# Computed Young's modulus and minimum optical phonon frequency for crystals that contain aluminium

The following table holds 12 crystals that contain aluminium together with their Young's modulus and minimum optical phonon frequency, all calculated by me with PET-MAD-S 1.6 in UPET.

| crystal | structure | Young's modulus (GPa) | min. optical phonon at Γ (cm⁻¹) |
|---|---|---|---|
| Al4Sb3As | P3m1 | 75.52 | 44 |
| AlInSbAs | R3m | 64.59 | 50 |
| AlInTe2 | R-3m | 55.09 | 52 |
| YAlAg2H8 | I-4 | 30.35 | 53 |
| AlWSe4 | C2/m | 94.80 | 54 |
| AlInTeC | R3m | 65.55 | 77 |
| Mg4AlSb | R-3m | 72.70 | 78 |
| Al2InAsP2 | Cm | 97.16 | 82 |
| Al2CuPt | P3m1 | 129.99 | 88 |
| Sc4AlGa3N8 | P-4 | 166.35 | 143 |
| ScAlGaN3 | C2/c | 383.52 | 148 |
| TiNbAl4 | Amm2 | 190.07 | 187 |

The minimum optical phonon frequency is highest for TiNbAl4, with 187 cm⁻¹, and lowest for Al4Sb3As, with 44 cm⁻¹. Crystals with a higher Young's modulus mostly have a higher minimum optical phonon frequency as well. One counterexample is Al4Sb3As compared with YAlAg2H8. Its Young's modulus is higher (75.52 GPa versus 30.35 GPa), while its minimum optical phonon frequency is lower (44 cm⁻¹ versus 53 cm⁻¹). Comparing AlWSe4 with Mg4AlSb gives another exception: although AlWSe4 has the higher Young's modulus, 94.80 GPa against 72.70 GPa, its minimum optical phonon frequency (54 cm⁻¹) is lower than that of Mg4AlSb (78 cm⁻¹). The mean minimum optical phonon frequency is 57 cm⁻¹ among the 3 crystals that contain antimony and 98 cm⁻¹ among the others. Calculations of this kind do not show whether all of these crystals can be made, and some exist only on paper.